### Calculated density, mean nearest-neighbour distance and formation energy of crystals of space group Cm that contain phosphorus

For 7 crystals of space group Cm that contain phosphorus, the density, mean nearest-neighbour distance and formation energy were calculated with r2SCAN, using VASP. The results are gathered in the table below.

| crystal | density (g/cm³) | mean nearest-neighbour distance (Å) | formation energy (eV/atom) |
|---|---|---|---|
| Al4BP5 | 2.45 | 2.219 | -0.5671 |
| Al6AsP5 | 2.60 | 2.374 | -0.7254 |
| AlGaIn2AsP3 | 4.36 | 2.438 | -0.4672 |
| AlIn2PN2 | 5.18 | 2.080 | -0.3982 |
| In3AsPN | 5.67 | 2.322 | -0.1933 |
| In5Bi2AsP2 | 6.07 | 2.648 | -0.2068 |
| TaNbP2 | 8.80 | 2.531 | -1.0562 |

Of all the crystals listed, In3AsPN has the highest formation energy, at -0.1933 eV/atom. The lowest formation energy belongs to TaNbP2, at -1.0562 eV/atom. No clear connection between the density and the formation energy can be seen among the crystals listed. The mean formation energy is -0.3164 eV/atom for the 4 crystals that contain indium, and -0.7829 eV/atom for those that do not.